# Table of mean nearest-neighbour distance, density and minimum optical phonon frequency for crystals that contain niobium

The table lists 10 crystals that contain niobium with their mean nearest-neighbour distance, density and minimum optical phonon frequency. All values were calculated with SevenNet-l3i5 in SevenNet.

| crystal | structure | mean nearest-neighbour distance (Å) | density (g/cm³) | min. optical phonon at Γ (cm⁻¹) |
|---|---|---|---|---|
| LuNbO4 | P-4m2 | 2.09 | 8.119 | −189 |
| NbSb2O6 | Pbca | 2.03 | 5.528 | −219 |
| TiNb2CN2 | P3m1 | 2.18 | 7.081 | 103 |
| NbMnCo3Cu3 | P-4m2 | 2.54 | 8.803 | 60 |
| NbVN2 | Pmm2 | 2.12 | 7.132 | −109 |
| Sr2NbRuO6 | I4/m | 2.14 | 5.910 | −34 |
| LiNbS3 | R3c | 2.38 | 3.314 | 54 |
| NbP | WC type | 2.55 | 6.401 | 321 |
| TaNbCrC3 | I4mm | 2.12 | 9.365 | 89 |
| ZrNbN2 | P-6 | 2.18 | 7.080 | 136 |

Of all crystals here, NbP has the largest mean nearest-neighbour distance. Its value is 2.55 Å. The smallest mean nearest-neighbour distance belongs to NbSb2O6, with 2.03 Å. Crystals with a higher minimum optical phonon frequency mostly have a larger mean nearest-neighbour distance as well. There are exceptions. Among the departures from this tendency is ZrNbN2. Its minimum optical phonon frequency of 136 cm⁻¹ exceeds the 60 cm⁻¹ of NbMnCo3Cu3, whereas its mean nearest-neighbour distance (2.18 Å) is smaller than the 2.54 Å found for NbMnCo3Cu3. Read negative entries as imaginary frequencies. Where one appears, the structure is not stable in this form.